**Computed defect formation energy and gap between filled and empty levels for point defects in crystals that contain tellurium**

The following table holds defect formation energy and gap between filled and empty levels of 12 point defects in crystals that contain tellurium, as computed with PBEsol in GPAW.

```
crystal,crystal structure,defect,defect formation energy (eV),gap between filled and empty levels (eV)
Tl8Te3SeS4,Cmm2,"Se-on-Te antisite (site 2 of 2), cell of 32 atoms",-0.215,0.00
Ge2Sb2Te5,Cm,"Sb-on-Ge antisite (site 2 of 2), cell of 36 atoms",0.002,0.00
BiSbTe2Se,P1,"Sb-on-Bi antisite (next to 4 Se and 2 Te), cell of 30 atoms",0.317,0.09
SnTe,R-3m,"Sn vacancy, +0.75% biaxial strain in the (0001) plane, cell of 31 atoms",0.485,0.00
GeBi2Te4,–,"Bi-on-Te antisite (next to 3 Ge), sheet, cell of 28 atoms",0.926,0.00
GeSnTe2,Pm,"Te-on-Ge antisite (site 1 of 2), cell of 24 atoms",0.965,0.00
MnBi2Te4,–,"Te-on-Bi antisite, sheet, cell of 28 atoms",1.055,0.10
GeTe,R3m,"Te-on-Ge antisite, cell of 32 atoms",1.148,0.00
Pt2TeSe3,–,"Te-on-Pt antisite (next to 6 Se), sheet, cell of 24 atoms",1.393,0.05
SnPbTeS,R3m,"Pb-on-Te antisite, cell of 28 atoms",1.679,0.00
BiSb3Te6,–,"Te vacancy (site 4 of 6), sheet, cell of 19 atoms",1.772,0.12
Bi3SbTe6,–,"Bi vacancy (site 3 of 3), sheet, cell of 19 atoms",2.007,0.00
```

We find no clear link between the defect formation energy and the gap between filled and empty levels for these crystals. For the defect formation energy, the Bi vacancy in Bi3SbTe6 leads the table with 2.007 eV, and the Se-on-Te antisite in Tl8Te3SeS4 comes last with -0.215 eV. Averaged over the 3 crystals that contain selenium, the defect formation energy is 0.498 eV, against 1.115 eV for the rest. Defect energies refer to neutral defects, with atoms exchanged with the pure elements.